## Gap between filled and empty levels and maximum atomic spin moment for a set of point defects in crystals that contain oxygen

We report calculated gap between filled and empty levels and maximum atomic spin moment for 12 point defects in crystals that contain oxygen. Calculations used LDA in GPAW 26.7.0. The calculations used structures relaxed at the HSE06 level.

```
crystal       crystal structure                       defect  gap between filled and empty levels (eV)  max. spin moment of an atom (μB)
SiO2                     P3_221   Na-doped, cell of 27 atoms                                     0.796                               0.3
BiFeO3                      R3c   In-doped, cell of 40 atoms                                     0.668                               3.6
Si2N2O                   Cmc2_1   Mo-doped, cell of 60 atoms                                     0.644                               1.4
LiH3C3N3ClO3                R3m  H vacancy, cell of 27 atoms                                     0.568                               0.2
Li3PO4                   Pmn2_1   Br-doped, cell of 32 atoms                                     0.383                               0.2
Si3Bi2O9                 P6_3/m   Ti-doped, cell of 28 atoms                                     0.283                               0.7
LaTaO4                   Cmc2_1   Sn-doped, cell of 24 atoms                                     0.228                               0.4
KPH2O4                     Fdd2   Ge-doped, cell of 32 atoms                                     0.163                               0.3
HfSiO4                 I4_1/amd   Ir-doped, cell of 48 atoms                                     0.126                               0.6
YTaO4                      C2/c   Mo-doped, cell of 24 atoms                                     0.072                               0.7
GeO2                     P3_121                     11.1% Ni                                     0.067                               2.0
SnO2                       Pbcn   Cd-doped, cell of 24 atoms                                     0.000                               0.2
```

Within this table, maximum atomic spin moment does not follow gap between filled and empty levels in any evident way. Na-doped SiO2 has the largest gap between filled and empty levels in the table (0.796 eV), and Cd-doped SnO2 has the smallest gap between filled and empty levels (0.000 eV).